Calculations with PBE in the unnamed plane-wave code gave the density of states near the Fermi level and net spin moment per atom shown here. The set covers 13 crystals that contain cobalt. Geometry relaxation was done separately, using PBEsol.

| crystal | structure | DOS within 0.2 eV of the Fermi level (states/eV per atom) | net moment per atom (μB) |
|---|---|---|---|
| CoNi2PtRu4 | P4/mmm | 1.33 | 0.34 |
| CoNi2Cu4Pt | P4/mmm | 1.16 | 0.33 |
| Co2CuW | P3m1 | 1.08 | 0.61 |
| FeCo3Ni3Pt | P-4m2 | 0.99 | 1.24 |
| TiCo2Cu | P3m1 | 0.91 | 0.75 |
| Fe4CoNi2Pt | P4/mmm | 0.90 | 1.69 |
| HfCo2Cu | P3m1 | 0.88 | 0.82 |
| FeCoTe2 | Imm2 | 0.88 | 0.38 |
| Fe7Co | Cmmm | 0.87 | 2.21 |
| GaCo2Pt2Ge | P-6m2 | 0.84 | 0.40 |
| CoMo7 | Cmmm | 0.84 | 0.23 |
| Fe5Co2 | C2/m | 0.67 | 2.27 |
| Co2SiGe | P2_1/m | 0.57 | 0.08 |

The net spin moment per atom is largest for Fe5Co2 and smallest for Co2SiGe. The two values are 2.27 μB and 0.08 μB. Sorting by net spin moment per atom does not sort the density of states near the Fermi level in any clear way. The 5 crystals that contain iron have a mean net spin moment per atom of 1.56 μB. The rest average 0.45 μB. Not every crystal here is known to be makeable. Some exist only on paper. These calculations do not settle that question.